## Films that contain iron: density of states near the Fermi level, work function and net spin moment per atom

For 12 films that contain iron, the density of states near the Fermi level, work function and net spin moment per atom were calculated with optB86b-vdW, using VASP 6.6.1. The results are given in the following table. These calculations were performed on structures relaxed in advance with PBEsol.

| crystal | crystal structure | film | DOS within 0.2 eV of the Fermi level (states/eV per atom) | work function (eV) | net moment per atom (μB) |
|---|---|---|---|---|---|
| MnFeCo2(010) | – | 8 Å, Mn at the surface | 1.04 | 5.0 | 2.26 |
| Fe3Ni(111) | Cu3Au type | 4.0 Å | 1.17 | 5.0 | 2.22 |
| FeCo(010) | Cmmm | 16.0 Å | 0.99 | 5.1 | 2.16 |
| MnFeCoPt(110) | P4mm | 8.0 Å | 0.90 | 5.0 | 2.13 |
| Mn2Fe2Co(110) | C2/m | 11.1 Å | 1.48 | 4.6 | 1.75 |
| FeCo2Ru(010) | – | 8 Å, Ru at the surface | 1.36 | 5.3 | 1.72 |
| FeNi(110) | P4/mmm | 8.7 Å | 0.89 | 4.8 | 1.68 |
| Fe2B(101) | I4/mcm | 6.4 Å | 0.87 | 4.5 | 1.34 |
| AlFeCo2(010) | – | 8 Å, Al at the surface | 0.96 | 4.8 | 1.18 |
| FeCo2NiB2(110) | Fmm2 | 7.2 Å | 0.94 | 4.8 | 0.73 |
| MnAl2FeGe2(100) | – | 8 Å, Fe at the surface | 0.63 | 4.7 | 0.65 |
| Fe2MoB4(001) | Immm | 12.5 Å | 0.52 | 4.8 | 0.31 |

A tendency was apparent for the net spin moment per atom to be larger in crystals whose density of states near the Fermi level was higher. This did not hold for Mn2Fe2Co(110) and MnFeCo2(010). The density of states near the Fermi level of Mn2Fe2Co(110), 1.48 states/eV per atom, exceeded that of MnFeCo2(010), 1.04 states/eV per atom, but the net spin moment per atom of Mn2Fe2Co(110) was smaller, at 1.75 μB against 2.26 μB. The net spin moment per atom was largest for MnFeCo2(010), at 2.26 μB, and smallest for Fe2MoB4(001), at 0.31 μB.